Films with (100) faces that contain silicon: calculated work function, surface energy and mean nearest-neighbour distance

Calculated values of the work function, surface energy and mean nearest-neighbour distance are reported here for 15 films with (100) faces that contain silicon. All calculations were carried out in the unnamed plane-wave code at the r2SCAN level.

```
crystal,crystal structure,film,work function (eV),surface energy (J/m²),mean nearest-neighbour distance (Å)
BaSi(100),Cmcm,9.9 Å,2.752,0.844,2.886
NiPdSiGe(100),Pmn2_1,10.0 Å,4.675,1.392,2.334
HfTiSi3Ge(100),C2,4.3 Å,4.274,1.411,2.491
Sc2AlSi2(100),P4/mbm,9.8 Å,3.515,1.547,2.554
LaCu2Si2(100),I4/mmm,8.3 Å,3.856,1.549,2.508
NiSi(100),Pmmn,17.7 Å,4.874,1.601,2.308
Si2GeSnC2(100),Imm2,4.7 Å,4.682,1.749,1.998
Ru2SiGe(100),P2_1,4.8 Å,4.542,1.805,2.414
Co2NiSi6(100),I4/mmm,5.6 Å,4.980,1.869,2.281
SiC(100),C2/m,5.0 Å,4.508,1.910,1.687
YNi2Si2(100),I4/mmm,7.9 Å,4.205,1.927,2.371
CoNiSi2(100),P2_1,8.8 Å,5.062,2.088,2.248
ZrTaIr2Si2(100),Pmn2_1,3.9 Å,4.094,2.460,2.481
Zr2WSi2(100),P4/mbm,13.3 Å,3.911,2.649,2.573
TiVCo2Si2(100),Pmn2_1,5.4 Å,4.747,2.918,2.300
```

Crystals with a larger mean nearest-neighbour distance tend to have a smaller work function. An exception is found in NiSi(100) and SiC(100): the mean nearest-neighbour distance of NiSi(100) is larger (2.308 Å against 1.687 Å), yet its work function is larger (4.874 eV against 4.508 eV). Of all entries, BaSi(100) has the largest mean nearest-neighbour distance, at 2.886 Å, while SiC(100) has the smallest, at 1.687 Å.